Table of formation energy and density for crystals that contain nickel

VASP calculations at the PBEsol level provide the formation energy and density listed here for 12 crystals that contain nickel.

| crystal | structure | formation energy (eV/atom) | density (g/cm³) |
|---|---|---|---|
| GaNi3Ag3Bi | Pmm2 | 0.117 | 10.13 |
| Fe3CoNi4Pd4 | Pmm2 | -0.036 | 10.10 |
| HfNiPd2Si4 | Pm | -0.473 | 7.99 |
| NiPb2N2 | I4/mmm | 0.571 | 9.94 |
| In5Ni6Cu | Pmm2 | -0.142 | 8.50 |
| Mn3NiO | P4/mmm | -0.150 | 7.42 |
| Ni3O4 | Fd-3m | -0.893 | 6.20 |
| Fe2CoNiB4 | Pmm2 | -0.431 | 7.36 |
| Ni3Pb2O2 | R-3m | -0.440 | 9.43 |
| CoNiP2 | Pmma | -0.545 | 6.31 |
| Sr2NiPtO6 | P-3m1 | -1.680 | 6.76 |
| HfNi5 | F-43m | -0.361 | 11.01 |

Of all entries, HfNi5 has the highest density, at 11.01 g/cm³, and Ni3O4 the lowest, at 6.20 g/cm³. Formation energy and density tend to rise together here: a higher density mostly comes with a higher formation energy.

Ni3Pb2O2 and Mn3NiO go against this tendency. The density of Ni3Pb2O2 is higher (9.43 g/cm³ against 7.42 g/cm³), but its formation energy is lower (-0.440 eV/atom against -0.150 eV/atom). Another such case involves HfNi5 and NiPb2N2. Although the density of HfNi5 (11.01 g/cm³) is higher than that of NiPb2N2 (9.94 g/cm³), the formation energy of HfNi5 is lower, at -0.361 eV/atom compared with 0.571 eV/atom. Averaged over the 4 crystals that contain oxygen, the density is 7.45 g/cm³. For the rest it is 8.92 g/cm³.